# Crystals of space group P-42m that contain phosphorus: lattice parameter a and Debye temperature

Calculations with PET-OMat-S in UPET 0.3.1 give the lattice parameter a and Debye temperature of the 10 crystals of space group P-42m that contain phosphorus shown in the table.

| crystal | a (Å) | elastic Debye temperature (K) |
|---|---|---|
| In4Sb2AsP | 6.358 | 213.86 |
| In4SbAs2P | 6.251 | 229.82 |
| SrLiAlIn2P4 | 6.223 | 236.41 |
| SrLiAl2InP4 | 5.899 | 240.52 |
| In4SbAsP2 | 6.182 | 244.14 |
| Ga4Sb2AsP | 5.927 | 291.07 |
| AlIn7P8 | 5.896 | 308.54 |
| Ga4SbAs2P | 5.815 | 313.12 |
| Al4SbAs2P | 5.802 | 368.66 |
| B4SbAs2P | 4.872 | 626.51 |

Crystals with a higher Debye temperature tend to have a smaller lattice parameter a. An exception: In4SbAsP2 has a higher Debye temperature than SrLiAl2InP4 (244.14 K and 240.52 K), but the lattice parameter a of In4SbAsP2, 6.182 Å, is larger than that of SrLiAl2InP4, 5.899 Å. The Debye temperature ranges from 213.86 K for In4Sb2AsP to 626.51 K for B4SbAs2P. Consider B4SbAs2P 626.51 K, Al4SbAs2P 368.66 K, Ga4SbAs2P 313.12 K, In4SbAs2P 229.82 K. Only one element is exchanged, each time for the next one down the group, and the Debye temperature falls every time. Split the table into the 6 crystals that contain indium and the rest. The mean Debye temperature is 245.55 K for the first group and 399.84 K for the second.